Table of electron affinity, ionisation energy and band gap for films that contain tellurium

This report covers 18 films that contain tellurium. Their electron affinity, ionisation energy and band gap were obtained from SCAN calculations carried out with VASP 6.6.1. We did not relax the structures with the same method. They had been relaxed with PBEsol before these calculations.

| crystal | crystal structure | film | electron affinity (eV) | ionisation energy (eV) | band gap (eV) |
|---|---|---|---|---|---|
| Zn2Cd2TeS3(11-20) | – | 8 Å, Te at the surface | 3.477 | 6.08 | 2.601 |
| Ge3TeSeS(010) | Cm | 7.9 Å | 4.119 | 4.99 | 0.869 |
| NaSbTeSe(11-20) | R3m | 8.4 Å | 3.483 | 4.62 | 1.139 |
| Ga2Cu2Te3Se(110) | – | 8 Å, Se at the surface | 3.976 | 5.03 | 1.051 |
| GeTe(11-20) | R3m | 8.3 Å | 4.133 | 4.71 | 0.572 |
| Sn2TeS(11-20) | R-3m | 4.3 Å | 3.616 | 4.95 | 1.336 |
| ZnTe(110) | zinc blende | 10.7 Å | 3.288 | 5.32 | 2.029 |
| PbTe(001) | rock salt | 16.1 Å | 3.712 | 4.62 | 0.905 |
| HgTe(110) | – | 12 Å, Te at the surface | 4.523 | 4.88 | 0.356 |
| SnPbTeSe(11-20) | R3m | 4.4 Å | 3.529 | 4.75 | 1.224 |
| Hg5Te3Se2(110) | – | 12 Å, Se at the surface | 4.984 | 5.19 | 0.207 |
| Sc2GeTe4(100) | I-4m2 | 8.7 Å | 4.140 | 4.70 | 0.563 |
| SnTe(001) | rock salt | 15.7 Å | 3.843 | 4.04 | 0.201 |
| Bi3SbTe3Se3(010) | Cm | 4.2 Å | 3.581 | 5.09 | 1.507 |
| CdTe(11-20) | wurtzite | 13.8 Å | 3.843 | 5.53 | 1.688 |
| LiBiTeSe(100) | Pmn2_1 | 8.9 Å | 4.354 | 4.97 | 0.615 |
| MgZn2Te3(11-20) | P3m1 | 8.7 Å | 3.202 | 5.62 | 2.421 |
| Sn2Pb3Te3Se2(010) | Imm2 | 12.5 Å | 3.534 | 4.17 | 0.637 |

If you compare two crystals from the table, the one with the larger band gap usually has the smaller electron affinity. The tendency does not hold for LiBiTeSe(100) and SnTe(001). The band gap of LiBiTeSe(100) is larger, 0.615 eV compared with 0.201 eV, but its electron affinity, 4.354 eV, is larger than that of SnTe(001), 3.843 eV. The 3 crystals that contain zinc have a mean electron affinity of 3.322 eV, the others one of 3.958 eV.